**Volume per atom, bulk modulus, density of states near the Fermi level and formation energy across a set of crystals that contain barium**

Below are the volume per atom, bulk modulus, density of states near the Fermi level and formation energy of 6 crystals that contain barium. All values were calculated with PBEsol using the unnamed code.

| crystal | structure | volume per atom (Å³) | bulk modulus (GPa) | DOS within 0.2 eV of the Fermi level (states/eV per atom) | formation energy (eV/atom) |
|---|---|---|---|---|---|
| BaTiSe3 | cubic perovskite | 24.82 | 67 | 0.363 | −1.4641 |
| BaTiS3 | cubic perovskite | 21.51 | 82 | 0.265 | −1.7257 |
| Ba2CeRuO6 | Fm-3m | 14.64 | 153 | 0.396 | −2.5699 |
| BaPb5 | P6/mmm | 31.89 | 38 | 0.475 | −0.2765 |
| BaTiSe3 | P4mm | 24.93 | 62 | 0.281 | −1.4633 |
| Ba3InO | Pm-3m | 31.79 | 36 | 0.925 | −1.2816 |

The formation energy ranges from −2.5699 eV/atom for Ba2CeRuO6 up to −0.2765 eV/atom for BaPb5. The order by volume per atom and the order by formation energy are identical, with no exceptions. The volume per atom barely separates BaPb5 from Ba3InO, at 31.89 Å³ and 31.79 Å³, while the formation energy does, at −0.2765 eV/atom and −1.2816 eV/atom.